**Films with (110) faces: density of states near the Fermi level and work function**

The table below lists density of states near the Fermi level and work function for 9 films with (110) faces, calculated with PBE+D3(BJ) in VASP. These calculations start from structures relaxed earlier with PBEsol.

```
crystal       crystal structure                     film  DOS within 0.2 eV of the Fermi level (states/eV per atom)  work function (eV)
Li2ZnGe(110)              F-43m                   10.8 Å                                                       0.15               3.303
Si2GeC(110)              Pmn2_1                    9.2 Å                                                       0.23               4.293
BaCaSi4(110)             C222_1                   19.5 Å                                                       0.26               2.679
Cu(110)                     fcc                    8.8 Å                                                       0.29               4.349
Cu7Ag2(110)                   –  11 Å, Ag at the surface                                                       0.29               4.145
Au(110)                     bcc                    6.9 Å                                                       0.30               5.164
ZnCu(110)             CsCl type                   10.3 Å                                                       0.30               4.651
Cu7Sb2(110)                   –  11 Å, Sb at the surface                                                       0.31               3.964
LiZn(110)             CsCl type                    8.6 Å                                                       0.45               3.228
```

Knowing the work function of a crystal here says little about its density of states near the Fermi level. The work function is largest for Au(110), with 5.164 eV, and smallest for BaCaSi4(110), with 2.679 eV.